**Outward shift of the neighbours and maximum shift of a host atom across point defects in crystals that contain cadmium**

For 7 point defects in crystals that contain cadmium, the outward shift of the neighbours and maximum shift of a host atom below were calculated with SevenNet-0 in SevenNet 0.13.0.

```
crystal     crystal structure                                                       defect  mean outward shift of neighbours (Å)  max. shift of a host atom (Å)
Cd2HgSeS2                P3m1          Cd vacancy (next to 1 S and 3 Se), cell of 23 atoms                                -0.281                            0.3
CdSe              zinc blende                                 Cd vacancy, cell of 31 atoms                                -0.265                            0.3
CdHg2Te2Se               P3m1  Se-on-Te antisite (next to 1 Cd and 3 Hg), cell of 24 atoms                                -0.108                            0.1
Zn2CdSe3                 P3m1         Se vacancy (next to 3 Cd and 1 Zn), cell of 23 atoms                                -0.278                            0.5
TaGaCd2P4                Pmm2                          Ta-on-Ga antisite, cell of 32 atoms                                -0.039                            0.1
Zn2Cd2HgS5                R3m          S vacancy (next to 3 Cd and 1 Zn), cell of 29 atoms                                -0.168                            0.4
ZnCdSn2O6                  R3                          Zn-on-Cd antisite, cell of 40 atoms                                -0.093                            0.1
```

The Ta-on-Ga antisite in TaGaCd2P4 has the largest outward shift of the neighbours in the table (-0.039 Å), and the Cd vacancy in Cd2HgSeS2 has the smallest (-0.281 Å). Maximum shift of a host atom and outward shift of the neighbours mostly move in opposite directions here. Compare the S vacancy in Zn2Cd2HgS5 and the Cd vacancy in Cd2HgSeS2: the maximum shift of a host atom is 0.4 Å against 0.3 Å, the outward shift of the neighbours -0.168 Å against -0.281 Å, so the S vacancy in Zn2Cd2HgS5 combines a larger maximum shift of a host atom with an outward shift of the neighbours that is larger. The outward shift of the neighbours averages -0.233 Å over the 4 crystals that contain selenium and -0.100 Å over all others.